**Computed values for point defects in crystals that contain chlorine: maximum shift of a host atom, gap between filled and empty levels and outward shift of the neighbours**

The table below lists the maximum shift of a host atom, gap between filled and empty levels and outward shift of the neighbours of 12 point defects in crystals that contain chlorine, all calculated with PBEsol in VASP 6.6.1.

| crystal | crystal structure | defect | max. shift of a host atom (Å) | gap between filled and empty levels (eV) | mean outward shift of neighbours (Å) |
|---|---|---|---|---|---|
| LiAg2BrCl2 | P3m1 | Ag vacancy (next to 3 Br and 3 Cl), cell of 23 atoms | 0.161 | 0.00 | -0.004 |
| K2PdCl4 | P4/mmm | K vacancy, cell of 27 atoms | 0.152 | 0.00 | 0.067 |
| NaClO4 | Cmcm | Na vacancy, cell of 35 atoms | 0.073 | 0.00 | 0.032 |
| CsMnCl3 | R3m | Cs vacancy (site 3 of 3), cell of 29 atoms | 0.195 | 0.00 | 0.037 |
| Ba2TlPCl2 | P-6m2 | Cl-on-P antisite, cell of 24 atoms | 0.643 | 0.05 | 0.153 |
| Cs2SnCl6 | Fm-3m | Cl vacancy, cell of 35 atoms | 0.153 | 0.16 | 0.031 |
| KCl | rock salt | Cl vacancy, cell of 31 atoms | 0.025 | 0.30 | 0.025 |
| NaCl | rock salt | Cl vacancy, cell of 53 atoms | 0.002 | 0.45 | -0.002 |
| CaCl2 | Pnnm | Ca vacancy, cell of 23 atoms | 0.762 | 0.60 | 0.341 |
| Cs2PdCl4 | P4/mmm | Cl vacancy, cell of 27 atoms | 0.302 | 0.64 | 0.192 |
| CsRbSnCl6 | F-43m | Cs-on-Rb antisite, cell of 36 atoms | 0.034 | 2.53 | 0.032 |
| Li6BrClO2 | P4/mmm | Br-on-Cl antisite, cell of 40 atoms | 0.028 | 4.40 | 0.026 |

As a rule, though not without exceptions, the crystals whose outward shift of the neighbours is larger are also those whose maximum shift of a host atom is larger. Not every pair follows this rule. With 0.032 Å against -0.004 Å, the Cs-on-Rb antisite in CsRbSnCl6 has a larger outward shift of the neighbours than the Ag vacancy in LiAg2BrCl2, but its maximum shift of a host atom is smaller: 0.034 Å compared with 0.161 Å. In this set, the Ca vacancy in CaCl2 stands at the top in maximum shift of a host atom, with 0.762 Å, and the Cl vacancy in NaCl at the bottom, with 0.002 Å.